This table brings together the net spin moment per atom, formation energy and volume per atom of 14 crystals that contain ruthenium. The numbers come from calculations with PBE+U in VASP. The mean atomic mass listed for each crystal is fixed by its formula and is not an outcome of the calculations.

```
crystal,structure,net moment per atom (μB),mean atomic mass (u),formation energy (eV/atom),volume per atom (Å³)
Eu6Zn4PdRu12,Im-3m,1.527,108.4,0.24,18.82
Gd2In14Tl2Ru7,Cmmm,0.575,121.5,0.02,22.16
EuRu4Sb12,Im-3,0.402,118.7,-0.30,24.44
EuRu4P2,P4_2/mnm,0.965,88.3,-0.53,15.49
GdRu2SiC,Cmcm,1.418,79.9,-0.58,15.35
Gd2Ga3Ru,P6_3/mmc,2.424,104.1,-0.59,19.40
Eu4Rh6RuSi6,Im-3m,1.608,87.9,-0.60,17.84
FePtRu2O6,Cmmm,0.000,54.9,-1.27,11.56
V2Ru2O7,Fd-3m,0.727,37.8,-1.82,10.55
SrMn2Ru2O9,Cmcm,0.364,38.8,-1.84,13.90
Ba3CoRuO6,C2/c,0.455,60.7,-2.34,15.76
Ca2CrRuO6,P4/mmm,0.000,32.9,-2.41,11.76
Sr3MnRuO6,R-3c,0.273,46.8,-2.55,14.08
Gd2NiRuO6,P2_1/c,0.000,57.0,-2.62,11.88
```

At the top of the range, the volume per atom of EuRu4Sb12 is largest, at 24.44 Å³. At the bottom sits V2Ru2O7, with 10.55 Å³. As a rule, though not without exceptions, a crystal with a higher mean atomic mass in this table also has a larger volume per atom. An exception to this trend shows up with FePtRu2O6 and SrMn2Ru2O9. Although FePtRu2O6 has the higher mean atomic mass of the two (54.9 u against 38.8 u), its volume per atom is smaller, at 11.56 Å³ against 13.90 Å³.